The table lists the formation energy and volume per atom of 10 crystals that contain yttrium, calculated with SevenNet-l3i5 in SevenNet.

```
crystal	structure	formation energy (eV/atom)	volume per atom (Å³)
YNbO4	C2/c	-3.0914	12.802
YNbCd2O6	Fm-3m	-1.8587	14.739
KYIrO4	I4mm	-1.7573	13.600
Y2Sc3InN6	P3m1	-1.4791	12.870
YAlGaN3	P2_1	-1.1326	13.155
YInTeSe	Ima2	-0.9582	30.252
YGeSbS4	I-4m2	-0.8180	23.385
YSbTeSe	R3m	-0.7456	29.451
YAgSb2	P4/nmm	-0.6349	24.800
Y4MgScRh2	R-3m	-0.3131	23.448
```

Across the table, the formation energy spans from -3.0914 eV/atom for YNbO4 up to -0.3131 eV/atom for Y4MgScRh2. A larger volume per atom generally goes with a higher formation energy, although not in every case. YInTeSe and Y4MgScRh2 run against this tendency. YInTeSe has the larger volume per atom of the two (30.252 Å³ against 23.448 Å³), yet its formation energy is lower (-0.9582 eV/atom against -0.3131 eV/atom). Separating the 3 crystals that contain oxygen from the rest gives mean formation energy values of -2.2358 eV/atom and -0.8688 eV/atom, respectively.